## Shear modulus, bulk modulus, minimum optical phonon frequency and extinction coefficient at 589 nm across crystals of space group P4/mmm

All values in the following table come from PBEsol calculations in VASP 6.6.1 and give the shear modulus, bulk modulus, minimum optical phonon frequency and extinction coefficient at 589 nm of 11 crystals of space group P4/mmm.

```
crystal    shear modulus (GPa)  bulk modulus (GPa)  min. optical phonon at Γ (cm⁻¹)  extinction coefficient at 589 nm
FeSi2                   132.07                 199                              230                              2.20
Mg3BN3                   51.64                 121                              145                              0.11
CaMg2BiN                 53.58                  70                               82                              1.37
CaMg2SbN                 58.05                  73                               79                              0.89
Ca6SiSnO2                51.22                  63                               54                              1.71
CdHgS2                   28.68                  83                               50                              0.42
CaMg2AsN                 65.44                  80                              -65                              0.89
ZrSnPb2O6                83.11                 167                             -120                              0.00
SrCaTi2O6               112.23                 187                             -132                              0.00
CaMg2PN                  70.43                  85                             -134                              0.66
Sr2ZrTiO6               103.91                 174                             -252                              0.00
```

Crystals with a higher minimum optical phonon frequency mostly have a higher extinction coefficient at 589 nm as well, although the trend is not strict. Mg3BN3 and CaMg2AsN break the pattern: Mg3BN3 has the higher minimum optical phonon frequency of the two (145 cm⁻¹ versus -65 cm⁻¹), and still its extinction coefficient at 589 nm (0.11) is lower than that of CaMg2AsN (0.89).

A negative number in the frequency column stands for an imaginary phonon frequency, so a structure that shows one is not stable in this form. The calculations cannot confirm that all of these crystals can be produced, and some of them have so far existed only on paper.